# Calculated outward shift of the neighbours and maximum shift of a host atom of point defects in crystals that contain nickel

For 16 point defects in crystals that contain nickel I computed outward shift of the neighbours and maximum shift of a host atom at the SevenNet-l3i5 level in SevenNet. The table gives the values.

```
crystal,crystal structure,defect,mean outward shift of neighbours (Å),max. shift of a host atom (Å)
Ni2P,P-62m,"P-on-Ni antisite (11-fold site), cell of 27 atoms",0.045,0.386
NiMoP2,P-3m1,"P vacancy, +0.8% biaxial strain in the (0001) plane, cell of 35 atoms",0.217,0.327
Ni5Pt3Si8,Cm,"Si-on-Ni antisite (site 2 of 4), cell of 32 atoms",0.068,0.273
CoNiSi4,R-3m,"Co-on-Si antisite (next to 4 Ni), cell of 48 atoms",0.151,0.207
MgNiO2,R-3m,"Mg vacancy, cell of 27 atoms",0.165,0.166
NiO,R-3m,"Ni vacancy, cell of 27 atoms",0.134,0.134
Co3NiSi8,Cmmm,"Ni-on-Si antisite (next to 2 Co and 2 Ni), cell of 24 atoms",0.090,0.119
FeNi4Pd2Pt,P4mm,"Pd vacancy, cell of 31 atoms",-0.055,0.115
CoNi3Si8,Pm-3m,"Si-on-Ni antisite, cell of 24 atoms",0.113,0.113
CoNi3Pd4,R-3m,"Pd-on-Co antisite, cell of 32 atoms",0.066,0.077
MnFe2Ni5,C222,"Ni vacancy (site 1 of 4), cell of 31 atoms",-0.033,0.067
Zn2NiCu,Pmmm,"Ni vacancy, cell of 31 atoms",-0.011,0.065
ZnNi,P4/mmm,"Zn-on-Ni antisite, cell of 32 atoms",0.034,0.064
Ni2Cu7,P-31m,"Cu vacancy (next to 10 Cu and 2 Ni), cell of 26 atoms",-0.024,0.059
Al10Ni3Rh2,P4/mmm,"Ni-on-Rh antisite, cell of 30 atoms",-0.022,0.044
NiPt3,Cu3Au type,"Pt-on-Ni antisite, cell of 32 atoms",0.031,0.031
```

As a rule, the outward shift of the neighbours is larger where the maximum shift of a host atom is larger, though not in every case. An exception is the P-on-Ni antisite in Ni2P: its maximum shift of a host atom (0.386 Å) is larger than that of the Ni vacancy in NiO (0.134 Å), yet its outward shift of the neighbours (0.045 Å) is smaller than that of the Ni vacancy in NiO (0.134 Å). The maximum shift of a host atom hardly separates the Pd vacancy in FeNi4Pd2Pt from the Si-on-Ni antisite in CoNi3Si8 (0.115 Å against 0.113 Å). The outward shift of the neighbours, however, does: -0.055 Å for the Pd vacancy in FeNi4Pd2Pt, 0.113 Å for the Si-on-Ni antisite in CoNi3Si8.